### Volume per atom and density for a set of crystals of two elements

Calculated with BLYP in VASP 6.6.1, the volume per atom and density of 13 crystals of two elements are collected in the table below. The column for mean atomic mass follows from each formula and is not an output of the calculations.

| crystal | volume per atom (Å³) | density (g/cm³) | mean atomic mass (u) |
|---|---|---|---|
| PdPt (R-3m) | 16.5 | 15.20 | 151 |
| FePt (P4/mmm) | 14.8 | 14.05 | 125 |
| PtSe (WC type) | 20.8 | 10.95 | 137 |
| HfO2 (P2_1/c) | 12.0 | 9.68 | 70 |
| CdO (rock salt) | 14.2 | 7.49 | 64 |
| La3Hf (Cu3Au type) | 34.3 | 7.21 | 149 |
| CoO (R-3m) | 9.9 | 6.29 | 37 |
| NiSi (P2_13) | 12.2 | 5.88 | 43 |
| CuO (Cccm) | 11.6 | 5.68 | 40 |
| Cu2O (Pn-3m) | 14.0 | 5.67 | 48 |
| ZnSe (zinc blende) | 25.0 | 4.79 | 72 |
| CuF2 (CdI2 type) | 14.7 | 3.83 | 34 |
| CaS (rock salt) | 24.2 | 2.48 | 36 |

By and large, density increases along with mean atomic mass across these crystals. Compare ZnSe with CoO. The mean atomic mass of ZnSe is higher (72 u against 37 u), yet its density (4.79 g/cm³) is lower than that of CoO (6.29 g/cm³).

The lower density of ZnSe despite its heavier atoms comes from the space they occupy, 25.0 Å³ per atom against 9.9 Å³ for CoO. For the 3 entries that contain platinum, the mean density comes to 13.40 g/cm³. For the rest it is 5.90 g/cm³.